The surface energy, ionisation energy and minimum direct gap below were calculated for 17 films that contain strontium with r2SCAN, using VASP 6.6.1.

| crystal | crystal structure | film | surface energy (J/m²) | ionisation energy (eV) | minimum direct gap (eV) |
|---|---|---|---|---|---|
| SrBiIO2(100) | Cmcm | 5.9 Å | 0.7 | 6.6 | 3.13 |
| Sr2HfSnO6(100) | I4/m | 8.5 Å | 1.4 | 6.2 | 3.05 |
| SrAgSF(100) | P4/nmm | 6.1 Å | 0.9 | 3.7 | 0.96 |
| SrCaOsH6(110) | F-43m | 7.8 Å | 0.8 | 4.1 | 2.09 |
| Sr2SeS(110) | P4/mmm | 15.5 Å | 0.4 | 4.8 | 2.80 |
| SrZnAsF(100) | P4/nmm | 6.1 Å | 0.8 | 3.6 | 1.05 |
| SrCaPCl(110) | P4/mmm | 12.1 Å | 0.3 | 3.5 | 1.04 |
| SrSnS2(010) | P2_1/c | 17.5 Å | 0.3 | 4.0 | 1.98 |
| RbSrCO3F(11-20) | P-6m2 | 10.5 Å | 0.5 | 5.5 | 4.31 |
| SrC2(110) | I4/mmm | 11.6 Å | 0.4 | 4.8 | 2.40 |
| Sr3CrN3(0001) | P6_3/m | 10.4 Å | 0.7 | 2.4 | 0.36 |
| SrS(001) | rock salt | 14.9 Å | 0.5 | 4.7 | 2.92 |
| Sr4MgZnN4(100) | Cmmm | 5.4 Å | 0.5 | 3.0 | 0.51 |
| SrCuAs(11-20) | P6_3/mmc | 4.2 Å | 0.9 | 3.5 | 1.12 |
| SrF2(110) | fluorite | 4.1 Å | 0.6 | 7.4 | 6.63 |
| Sr2HfSiO6(110) | Fm-3m | 5.5 Å | 2.5 | 4.8 | 1.99 |
| SrHfSb2(11-20) | R-3m | 4.2 Å | 0.6 | 4.4 | 1.20 |

The minimum direct gap ranges from 0.36 eV for Sr3CrN3(0001) to 6.63 eV for SrF2(110). Crystals with a higher ionisation energy mostly have a larger minimum direct gap as well. One exception is SrAgSF(100) compared with SrCuAs(11-20): a higher ionisation energy (3.7 eV against 3.5 eV), but a smaller minimum direct gap (0.96 eV against 1.12 eV).